### Computed values for crystals that contain sulfur: minimum direct gap and effective hole mass

Below are the minimum direct gap and effective hole mass of 9 crystals that contain sulfur. All values come from calculations with PBEsol+D3(BJ) in GPAW. These calculations use structures that had already been relaxed with r2SCAN.

```json
[
  {"crystal": "Cu2B2SeS3", "structure": "C2", "minimum direct gap (eV)": 1.669, "hole mass (mₑ)": 0.488},
  {"crystal": "MgZn2CdS4", "structure": "P3m1", "minimum direct gap (eV)": 1.526, "hole mass (mₑ)": 0.504},
  {"crystal": "Be3HgSe2S2", "structure": "Pmm2", "minimum direct gap (eV)": 1.437, "hole mass (mₑ)": 0.628},
  {"crystal": "Zn5HgS6", "structure": "Pm", "minimum direct gap (eV)": 1.232, "hole mass (mₑ)": 0.365},
  {"crystal": "ZnCd5SeS5", "structure": "P31m", "minimum direct gap (eV)": 0.958, "hole mass (mₑ)": 0.305},
  {"crystal": "Cd5PbSe3S3", "structure": "P3m1", "minimum direct gap (eV)": 0.829, "hole mass (mₑ)": 0.388},
  {"crystal": "ZnCdSeS", "structure": "P3m1", "minimum direct gap (eV)": 0.682, "hole mass (mₑ)": 0.289},
  {"crystal": "BeCd5Se3S3", "structure": "P3m1", "minimum direct gap (eV)": 0.645, "hole mass (mₑ)": 0.298},
  {"crystal": "ZnCd5Se3S3", "structure": "P3m1", "minimum direct gap (eV)": 0.568, "hole mass (mₑ)": 0.217}
]
```

With 0.628 mₑ, the effective hole mass of Be3HgSe2S2 is the largest in the table. The effective hole mass of ZnCd5Se3S3, 0.217 mₑ, is the smallest. The minimum direct gap mostly follows the effective hole mass: crystals with a larger effective hole mass generally show a larger minimum direct gap. Compare Be3HgSe2S2 with Cu2B2SeS3: the effective hole mass is larger for Be3HgSe2S2 (0.628 mₑ) than for Cu2B2SeS3 (0.488 mₑ), while the minimum direct gap of Be3HgSe2S2 (1.437 eV) is smaller than that of Cu2B2SeS3 (1.669 eV). This is an exception to the tendency. If we take only the 6 crystals that contain cadmium, the mean effective hole mass is 0.334 mₑ. The crystals outside this group give a mean of 0.494 mₑ.

Calculations of this kind do not show whether all of these crystals can be made, and some of them exist only on paper.